Table of formation energy and band gap for crystals of space group P2_1/m

The formation energy and band gap of 6 crystals of space group P2_1/m are tabulated below. I obtained them from calculations with rev-vdW-DF2, carried out in Quantum ESPRESSO.

| crystal | formation energy (eV/atom) | band gap (eV) |
|---|---|---|
| TiSnTeSe3 | -0.6137 | 0.000 |
| SnBiSbTe4 | -0.2135 | 0.231 |
| PtSnSe4 | -0.3798 | 0.196 |
| ZrTiTeSe3 | -1.1098 | 0.000 |
| Ge3SnSe4 | -0.2953 | 0.510 |
| PtSnSe2S2 | -0.4222 | 0.300 |

Crystals that contain tellurium (3 of them) average 0.077 eV in band gap, while the remaining ones average 0.335 eV. Crystals with a higher formation energy tend to have a larger band gap as well, though not in every case. One exception is SnBiSbTe4: its formation energy is higher than that of Ge3SnSe4 (-0.2135 eV/atom against -0.2953 eV/atom), yet its band gap is smaller (0.231 eV against 0.510 eV).